**Minimum direct gaps in crystals that contain chlorine**

This table covers 10 crystals that contain chlorine. Its columns hold the minimum direct gaps, which we obtain from r2SCAN calculations in Quantum ESPRESSO 7.5. Before these calculations, we relax the crystal structures with PBE. The column of mean atomic mass needs no calculation. We read it off the formula.

```
crystal            mean atomic mass (u)  minimum direct gap (eV)
Cs2PdCl4 (P4/mmm)                 73.43                     1.92
CuCl (rock salt)                  49.50                     2.40
Na2YAuCl6 (Fm-3m)                 54.46                     2.72
AgCl (rock salt)                  71.66                     3.38
CsRbZrCl6 (F-43m)                 58.03                     4.17
LaCl3 (P6_3/m)                    61.31                     5.08
KCl (zinc blende)                 37.27                     5.28
KClO4 (F-43m)                     23.09                     5.68
RbClO4 (F-43m)                    30.82                     5.74
CsClO4 (F-43m)                    38.73                     5.89
```

CsClO4 has the largest minimum direct gap in the table, 5.89 eV, and Cs2PdCl4 has the smallest minimum direct gap, 1.92 eV. The minimum direct gap and the mean atomic mass mostly move in opposite directions in this table. The tendency fails for LaCl3 against CuCl: the minimum direct gap of LaCl3 is larger (5.08 eV versus 2.40 eV), and still its mean atomic mass is higher (61.31 u versus 49.50 u). Splitting the table, we find a mean minimum direct gap of 5.77 eV among the 3 crystals that contain oxygen and 3.56 eV among the remaining ones. Down the group, the minimum direct gap goes up steadily: KClO4 5.68 eV, RbClO4 5.74 eV, CsClO4 5.89 eV.